**The band gaps of crystals that contain bromine, calculated**

Calculated values of band gaps follow for 13 crystals that contain bromine. Method: PBEsol. Program: the unnamed code. The mean atomic mass comes from the formula, not from the calculations.

```
crystal             mean atomic mass (u)  band gap (eV)
BaBrF (PbFCl type)                 78.74            4.6
CsBr (CsCl type)                  106.41            4.5
Cs2CaBr4 (I4/mmm)                  89.36            4.4
H2CBr2 (C2/c)                      34.77            4.2
RbBr (Pm-3m)                       82.69            4.0
RbBr (Imm2)                        82.69            4.0
RbBr (P4mm)                        82.69            3.9
BiBr3 (C2/m)                      112.17            2.8
HgBr (I4/mmm)                     140.25            1.9
K2PtBr4 (P4/mmm)                   84.70            1.4
K2PdBr4 (P4/mmm)                   72.03            1.2
Si3Br (P4/mmm)                     41.04            0.0
Cs2Br (CdI2 type)                 115.24            0.0
```

There is no clear relation between the band gap and the mean atomic mass in this table.